### Calculated formation energy, density and volume per atom of crystals of three elements

Using VASP, the formation energy, density and volume per atom were calculated at the PBEsol level for 11 crystals of three elements, and the values are summarised in the following table.

| crystal | formation energy (eV/atom) | density (g/cm³) | volume per atom (Å³) |
|---|---|---|---|
| TaNbMo3 (Cm) | −0.13 | 11.563 | 16.133 |
| MnCu2N2 (P-3m1) | 0.14 | 7.398 | 9.430 |
| Ca4GeBr4 (P-43m) | −1.42 | 2.955 | 34.499 |
| ZrTi3O8 (Immm) | −3.21 | 4.590 | 10.938 |
| Nb2RuN3 (P-62m) | −0.48 | 8.752 | 10.400 |
| Ba3SrSi8 (R32) | −0.43 | 4.146 | 24.173 |
| Ni6Sn2P (P-62m) | −0.35 | 8.865 | 12.915 |
| In2CuSn (Pm) | 0.05 | 7.931 | 21.561 |
| AlBiO3 (R32) | −1.98 | 7.760 | 12.152 |
| Fe2PdPt (Cmmm) | −0.13 | 12.920 | 13.276 |
| Cu6PtRh (P-6m2) | −0.02 | 11.570 | 12.186 |

No clear relationship between the density and the volume per atom is apparent in this table. The relation used throughout is that density is the mean atomic mass divided by the volume per atom, where a mass in u and a volume in Å³ require a factor of 1.6605 to give g/cm³. Values of the volume per atom range from 9.430 Å³ for MnCu2N2 to 34.499 Å³ for Ca4GeBr4.